## Table of change in volume per atom and distance to the site's neighbours for point defects in crystals that contain tin

The table lists change in volume per atom and distance to the site's neighbours for 8 point defects in crystals that contain tin, calculated with PBEsol in the unnamed code.

| crystal | crystal structure | defect | change in volume (%) | mean distance to neighbours (Å) |
|---|---|---|---|---|
| Sc2Au2GeSn | P-4m2 | 12.5% Pb | 3.86 | 2.9787 |
| SnTe | rock salt | Cl-doped, cell of 32 atoms | -0.22 | 3.1637 |
| Si3Ge2SnN8 | C2/m | 12.5% In | 1.40 | 2.1717 |
| Si2Ge3Sn | Cm | B-doped, cell of 36 atoms | -2.44 | 2.1599 |
| ThCoSn | P-62m | In-doped, cell of 27 atoms | 0.00 | 3.0699 |
| Ga4SnSb2Te | I-42m | Cl-doped, cell of 32 atoms | 0.32 | 2.7729 |
| CdSnAs2 | I-42d | 25% In | 1.96 | 2.6670 |
| Ge3Sn | Fmm2 | As-doped, cell of 32 atoms | -0.76 | 2.5391 |

The change in volume per atom is largest for Sc2Au2GeSn with 12.5% Pb (3.86 %) and smallest for B-doped Si2Ge3Sn (-2.44 %). The change in volume per atom does not follow the distance to the site's neighbours in any clear way here.